The table lists the calculated band gaps of 8 crystals of space group P4/mbm that contain oxygen, obtained with PBE in CP2K 2026.2. Before these calculations, the structures were relaxed with PBEsol. Mean atomic masses derive from the formulas, not from the calculations.

```
crystal    mean atomic mass (u)  band gap (eV)
Sr2ZrHfO6                  54.1           3.99
LiTaO3                     47.2           2.44
LiNbO3                     29.6           1.77
AgNbO3                     49.8           0.87
Sr2GaSbO6                  46.3           0.84
WTeO6                      50.9           0.42
MoTeO6                     39.9           0.35
SrRuO3                     47.3           0.00
```

Band gap and mean atomic mass are not clearly related in these crystals. Among these crystals the band gap is largest for Sr2ZrHfO6 (3.99 eV) and smallest for SrRuO3 (0.00 eV).